Volumes per atom for a set of crystals of three elements

Table contents: volumes per atom of 19 crystals of three elements, from PET-MAD-S 1.6 calculations performed with UPET. The mean atomic masses listed are formula-based values, not calculation results.

| crystal | mean atomic mass (u) | volume per atom (Å³) |
|---|---|---|
| Mg6ZnO7 (R-3m) | 23.1 | 9.35 |
| Na2ClF (R-3m) | 25.1 | 16.75 |
| ZrAl4C4 (P-3m1) | 27.5 | 11.85 |
| YAl3N4 (Cmmm) | 28.2 | 9.91 |
| ScVSi2 (Pmc2_1) | 38.0 | 15.27 |
| MoTe2O9 (P4/mmm) | 41.3 | 13.62 |
| ZnGeP2 (I-42d) | 50.0 | 19.99 |
| Zn2SeS (R3m) | 60.4 | 21.13 |
| Ti4Cu3Ag (Amm2) | 61.2 | 14.84 |
| SiSn2C (P3m1) | 69.4 | 21.26 |
| SiGe2Sn (C2/m) | 73.0 | 24.90 |
| NbWC2 (P4/mmm) | 75.2 | 10.82 |
| NiPdGe2 (P2_1/m) | 77.6 | 14.78 |
| YAl3Sb4 (Pmm2) | 82.1 | 30.28 |
| In7As3P4 (Cm) | 82.3 | 26.84 |
| Mg2PdPt (C2/m) | 87.5 | 16.11 |
| CdHg4Se5 (I-4m2) | 131.0 | 29.61 |
| In3AuSn (Cm) | 132.0 | 24.58 |
| LaCdHg2 (Heusler) | 163.1 | 24.76 |

In most cases the volume per atom is larger where the mean atomic mass is higher. For NbWC2 and Na2ClF the trend does not hold: NbWC2 has the higher mean atomic mass (75.2 u, 25.1 u for Na2ClF), and its volume per atom of 10.82 Å³ is smaller than the 16.75 Å³ of Na2ClF. YAl3Sb4 has the largest volume per atom in the table (30.28 Å³), and Mg6ZnO7 has the smallest volume per atom (9.35 Å³).